# Minimum optical phonon frequency, maximum zone-centre phonon frequency without LO shift and lattice parameter b of crystals of space group Pm that contain tellurium

The table lists the minimum optical phonon frequency, maximum zone-centre phonon frequency without LO shift and lattice parameter b of 11 crystals of space group Pm that contain tellurium, as calculated with rVV10 in the unnamed plane-wave code.

| crystal | min. optical phonon at Γ (cm⁻¹) | max. phonon at Γ, no LO shift (cm⁻¹) | b (Å) |
|---|---|---|---|
| Ga4Te3Se | 45 | 267 | 4.10 |
| As3PTe6 | 44 | 247 | 4.13 |
| HfTiTe6 | 31 | 236 | 3.87 |
| Sn4TeSeS2 | 30 | 243 | 4.21 |
| SnPb3Te2Se2 | 23 | 125 | 4.52 |
| Ge4TeSe2S | 22 | 273 | 3.98 |
| Sn4Te2SeS | 22 | 239 | 4.34 |
| Pb4Te2SeS | 20 | 180 | 4.50 |
| Ge3SnTeSe3 | 19 | 198 | 4.11 |
| Ge3SnTe2Se2 | 16 | 189 | 4.18 |
| Cd3SnTe2Se2 | 14 | 139 | 4.28 |

For SnPb3Te2Se2, a lattice parameter b of 4.52 Å is calculated, which is the largest in the table. The smallest lattice parameter b is that of HfTiTe6, 3.87 Å. Maximum zone-centre phonon frequency without LO shift and lattice parameter b tend to run in opposite directions: where the maximum zone-centre phonon frequency without LO shift is higher, the lattice parameter b is mostly smaller.

An exception is found for As3PTe6 and HfTiTe6: the maximum zone-centre phonon frequency without LO shift of As3PTe6 is higher (247 cm⁻¹ against 236 cm⁻¹), yet its lattice parameter b is larger (4.13 Å against 3.87 Å). The tendency is also broken by Sn4TeSeS2 and Ge3SnTeSe3. With 243 cm⁻¹, the maximum zone-centre phonon frequency without LO shift of Sn4TeSeS2 is higher than the 198 cm⁻¹ of Ge3SnTeSe3, whereas its lattice parameter b of 4.21 Å is larger than the 4.11 Å of Ge3SnTeSe3.